This table collects calculated maximum zone-centre phonon frequency without LO shift, minimum optical phonon frequency and density for 12 crystals that contain carbon. The method throughout is MACE-MPA-0, and the program is MACE 0.3.16.

| crystal | structure | max. phonon at Γ, no LO shift (cm⁻¹) | min. optical phonon at Γ (cm⁻¹) | density (g/cm³) |
|---|---|---|---|---|
| Mg2Sc6C | Fm-3m | 398.9 | 58.0 | 2.77 |
| TaRuCN | P3m1 | 408.6 | 53.7 | 11.48 |
| HfTiMoC | P6_3mc | 504.4 | -42.0 | 9.34 |
| TaRuC2 | P-6 | 518.5 | -71.6 | 11.26 |
| TiSnPbC | P3m1 | 554.5 | -32.5 | 7.49 |
| TaMoC2 | P-6m2 | 587.4 | 140.2 | 11.40 |
| Zr2NbCN2 | Pm | 589.2 | 128.3 | 6.78 |
| Hf2Ti3C2N3 | Imm2 | 614.5 | 116.1 | 8.76 |
| Sc2Hf3PC4 | R3m | 624.1 | 67.3 | 8.53 |
| Ti5C2N3 | I4/mmm | 644.9 | 153.2 | 5.14 |
| HfSi3C4 | P-4m2 | 745.6 | 91.2 | 5.46 |
| NiCO3 | R-3c | 1340.5 | 206.2 | 4.30 |

The highest minimum optical phonon frequency in the table belongs to NiCO3 (206.2 cm⁻¹). The lowest minimum optical phonon frequency belongs to TaRuC2 (-71.6 cm⁻¹). Broadly, the maximum zone-centre phonon frequency without LO shift follows the minimum optical phonon frequency: a higher minimum optical phonon frequency mostly goes with a higher maximum zone-centre phonon frequency without LO shift. One exception is Mg2Sc6C. Its minimum optical phonon frequency is higher than that of TaRuC2 (58.0 cm⁻¹ against -71.6 cm⁻¹), yet its maximum zone-centre phonon frequency without LO shift is lower (398.9 cm⁻¹ against 518.5 cm⁻¹).

Where the table below lists a negative phonon frequency, read it as an imaginary frequency. The structure in that row is therefore not stable in this form.